Here we compare 8 films with (110) faces by their density of states near the Fermi level and work function. Every value comes from an r2SCAN+SOC calculation in the unnamed code. A prior relaxation with PBEsol fixes the crystal structures used here.

```
crystal            crystal structure                    film  DOS within 0.2 eV of the Fermi level (states/eV per atom)  work function (eV)
Ta2RuW(110)                   P4/mmm                   9.0 Å                                                       0.80                4.74
In2Cu3Au9Sn4(110)                  –  8 Å, Sn at the surface                                                       0.40                4.53
ZnPdRuPb(110)                   P4mm                  11.4 Å                                                       0.53                4.42
WSi2(110)                     I4/mmm                  11.3 Å                                                       0.38                4.26
Ti2CuAg(110)                    P4mm                   4.5 Å                                                       1.11                4.23
TiNbSi4(110)                    F222                   8.3 Å                                                       0.41                4.22
ZrC(110)                           –  8 Å, Zr at the surface                                                       0.39                3.48
LaSe(110)                          –  8 Å, La at the surface                                                       0.57                2.35
```

This set of crystals reveals no clear connection between the work function and the density of states near the Fermi level. The work function barely separates WSi2(110) (4.26 eV) from Ti2CuAg(110) (4.23 eV). The density of states near the Fermi level does, with 0.38 states/eV per atom against 1.11 states/eV per atom.